For 13 crystals that contain nitrogen, the band gaps below were computed with AM05 using ABINIT. All structures had been relaxed with PBE first. Mean atomic mass comes from the formula, not from the calculations.

```
crystal     structure  band gap (eV)  mean atomic mass (u)
BN           wurtzite            5.1                  12.4
AlN          wurtzite            4.0                  20.5
MgSc2N2F2       F-43m            2.2                  25.7
Si3GeSn2N8         Pm            1.8                  36.2
GaN          wurtzite            1.7                  41.9
YAl2N3           Pmmm            1.3                  30.8
YScAlN3          Pmmm            0.5                  33.8
Sc2ZnN2F2       F-43m            0.4                  31.6
TcN         rock salt            0.0                  55.5
TcN         NiAs type            0.0                  55.5
YSc2N3           Pmmm            0.0                  36.8
NbRuN2           P3m1            0.0                  55.5
InN          wurtzite            0.0                  64.4
```

Down one group (BN 5.1 eV, AlN 4.0 eV, GaN 1.7 eV, InN 0.0 eV), the band gap decreases at every step. Where the band gap is larger, the mean atomic mass tends to be lower. GaN goes against this: its band gap is larger than that of Sc2ZnN2F2 (1.7 eV against 0.4 eV), yet its mean atomic mass is higher (41.9 u against 31.6 u).